Ionisation energy, electron affinity, energy above the bulk and mean nearest-neighbour distance computed for sheets that contain sulfur

Below are ionisation energy, electron affinity, energy above the bulk and mean nearest-neighbour distance of 8 sheets that contain sulfur. All values were calculated with r2SCAN+rVV10 using VASP 6.6.1.

| crystal | form | ionisation energy (eV) | electron affinity (eV) | energy above the bulk (J/m²) | mean nearest-neighbour distance (Å) |
|---|---|---|---|---|---|
| ZrSnS4 | 3 layers | 6.87 | 6.3 | 0.287 | 2.5572 |
| PdS2 | single layer | 5.73 | 4.3 | 0.428 | 2.1655 |
| GeS | 4 layers | 5.00 | 3.6 | 0.489 | 2.4189 |
| Bi2Se2S | 2 layers | 5.93 | 5.1 | 0.290 | 2.8715 |
| Ti3SnS8 | 2 layers | 6.45 | 6.4 | 0.329 | 2.4449 |
| CoSbS3 | 2 layers | 5.21 | 5.2 | 0.358 | 2.3160 |
| Sb4Se3S3 | 2 layers | 5.68 | 4.9 | 0.288 | 2.6460 |
| SnS2 | 4 layers | 7.05 | 5.2 | 0.276 | 2.5695 |

As a rule, the entries with higher energies above the bulk show smaller mean nearest-neighbour distances. Compare Bi2Se2S with ZrSnS4: energy above the bulk 0.290 J/m² and 0.287 J/m², mean nearest-neighbour distance 2.8715 Å and 2.5572 Å. Here the higher energy above the bulk comes with the larger mean nearest-neighbour distance. The mean nearest-neighbour distance is largest for Bi2Se2S at 2.8715 Å and smallest for PdS2 at 2.1655 Å.